# Formation energy and density in crystals that contain palladium

The following table contains the formation energy and density of 16 crystals that contain palladium. None of the values are measured. They were obtained from calculations with optB88-vdW in CP2K 2026.2.

```
crystal      structure  formation energy (eV/atom)  density (g/cm³)
HgPdSi2           Cmcm                        0.12              8.2
PdGe       zinc blende                        0.01              6.5
AgAuPd2Sn         P3m1                       −0.10             10.6
NaPdSi2           Cmcm                       −0.15              4.1
PdTeSe            P3m1                       −0.26              7.4
PdIrGe2         Pmc2_1                       −0.29             11.0
PdIrGe2         P2_1/c                       −0.30             11.1
PdGe         NiAs type                       −0.30              8.4
PdPtGe2         Pmc2_1                       −0.37             10.8
PdGe              Pnma                       −0.38              8.7
PdPtTe2S2           Pm                       −0.38              7.7
Nb2Pd3Te8         Pbam                       −0.41              6.8
TiPd              Pmma                       −0.57              8.2
Nb2Pd3Se8         Pbam                       −0.60              6.2
LaGa2Pd2        P4/nmm                       −0.83              8.1
Cs2Pd3S4          Fmmm                       −0.89              4.9
```

Knowing the formation energy of a crystal in this table does not allow a reliable guess at its density. Among the crystals in the table, HgPdSi2 has the highest formation energy, at 0.12 eV/atom, and Cs2Pd3S4 the lowest, at −0.89 eV/atom.